Values of ionisation energy, band gap and electron affinity for films with (100) faces that contain germanium

Calculations with PBE0@PBE, performed in GPAW, provide the ionisation energy, band gap and electron affinity of the 8 films with (100) faces that contain germanium shown below. Structural relaxation preceded the calculations and was carried out with PBE.

| crystal | crystal structure | film | ionisation energy (eV) | band gap (eV) | electron affinity (eV) |
|---|---|---|---|---|---|
| SiGeO4(100) | Cmmm | 6.1 Å | 10.0 | 5.547 | 4.45 |
| GeSnO4(100) | Cmmm | 13.1 Å | 9.7 | 2.883 | 6.84 |
| SiGeN2O(100) | P2_1 | 19.3 Å | 8.1 | 5.165 | 2.98 |
| Ge4Se5S3(100) | C2 | 10.2 Å | 6.6 | 2.856 | 3.78 |
| SiGe5(100) | Imm2 | 8.1 Å, H-capped | 5.2 | 2.367 | 2.87 |
| SiGe(100) | C2/m | 11.9 Å, H-capped | 5.1 | 2.237 | 2.90 |
| SiGe6(100) | C2/m | 16.3 Å, H-capped | 5.1 | 1.855 | 3.23 |
| RuGeS(100) | Pmn2_1 | 7.4 Å | 4.9 | 0.431 | 4.43 |

A higher ionisation energy tends to go with a larger band gap, although the relation is not strict. Compared with SiGeN2O(100), GeSnO4(100) has a higher ionisation energy (9.7 eV versus 8.1 eV) but a smaller band gap (2.883 eV versus 5.165 eV), contrary to the general pattern.